### Crystals of two elements and their calculated densities of states near the Fermi level

Calculations with PBEsol in VASP 6.6.1 provide the densities of states near the Fermi level of the 12 crystals of two elements compiled below. Before these calculations, all structures were relaxed with PBE. The column for mean atomic mass is derived from the formula and does not depend on the calculations.

```
crystal	mean atomic mass (u)	DOS within 0.2 eV of the Fermi level (states/eV per atom)
GeSn (P-6m2)	96	0.06
Ge3C (R3m)	57	0.15
Si3C (P3m1)	24	0.23
Al3Ir (P6_3/mmc)	68	0.24
PtSi (Pnma)	112	0.25
ZrSi2 (Fddd)	49	0.34
Zn3Ge (I4/mmm)	67	0.34
NiCu6 (C2/m)	63	0.43
Rb5Ag3 (P3m1)	94	0.53
Mn2As (P4/nmm)	62	0.54
MoSi (P2_13)	62	0.69
Pt4Ru (I4/mmm)	176	1.26
```

With 1.26 states/eV per atom, Pt4Ru shows the highest density of states near the Fermi level of the crystals listed, whereas GeSn shows the lowest density of states near the Fermi level, 0.06 states/eV per atom. The mean atomic mass shows no systematic dependence on the density of states near the Fermi level among these crystals. Averaged over the 3 crystals that contain germanium, the density of states near the Fermi level is 0.18 states/eV per atom. For the remaining crystals, the mean is 0.50 states/eV per atom.